Debye temperature, longitudinal speed of sound and Fermi velocity for a set of elemental crystals

For 9 elemental crystals, the Debye temperature, longitudinal speed of sound and Fermi velocity were calculated with r2SCAN, using GPAW 26.7.0. The values are collected below.

| crystal | structure | elastic Debye temperature (K) | longitudinal speed of sound (km/s) | mean Fermi velocity (×10⁵ m/s) |
|---|---|---|---|---|
| Ti | fcc | 380.7 | 6.033 | 3.5 |
| Ni | fcc | 521.8 | 6.319 | 3.6 |
| Ba | bcc | 108.0 | 2.189 | 4.0 |
| Ru | fcc | 557.5 | 6.944 | 7.1 |
| Pb | hcp | 94.1 | 2.218 | 10.7 |
| Al | P6_3/mmc | 488.8 | 7.137 | 13.6 |
| Au | I4/mmm | 136.1 | 3.140 | 14.6 |
| Ag | fcc | 216.9 | 3.708 | 14.7 |
| Ge | Pm-3m | 275.4 | 4.391 | 14.7 |

Crystals with a higher Debye temperature mostly have a higher longitudinal speed of sound as well, though not in every case. This does not hold for Ni against Al. With 521.8 K its Debye temperature is higher than the 488.8 K of Al, but its longitudinal speed of sound is lower: 6.319 km/s compared with 7.137 km/s.